# Computed values for crystals that contain selenium: minimum direct gaps

The table below gives the minimum direct gaps of 10 crystals that contain selenium, calculated with r2SCAN in the unnamed plane-wave code. The geometries were taken from an earlier relaxation with PBEsol. The mean atomic mass requires no calculation, being determined by the formula.

```
crystal    structure  minimum direct gap (eV)  mean atomic mass (u)
Al2Se3          P6_1                     3.01                  58.2
SnPb4Se5        R-3m                     0.28                 134.2
Zn4Se3S          R3m                     1.98                  66.3
Pb4TeSe2S       P4mm                     0.54                 143.3
Pb3SeS2         Immm                     0.53                 127.4
Mg2Zn3Se5        R3m                     2.20                  64.0
In2Se3          P6_1                     1.53                  93.3
ZnHgTeSe         R3m                     0.16                 118.1
Sb2Se3          P6_1                     1.20                  96.1
ZrSe2       P4_2/nmc                     0.83                  83.1
```

At 3.01 eV, the minimum direct gap of Al2Se3 is the largest in the table. The minimum direct gap of ZnHgTeSe, at 0.16 eV, is the smallest. The mean atomic masses and minimum direct gaps broadly run in opposite directions: crystals with a higher mean atomic mass mostly show a smaller minimum direct gap. Pb4TeSe2S is an exception: its mean atomic mass is higher than that of ZnHgTeSe (143.3 u against 118.1 u), yet its minimum direct gap is larger (0.54 eV against 0.16 eV). Of the crystals listed, 3 contain lead. Their mean minimum direct gap is 0.45 eV, compared with 1.56 eV for the others.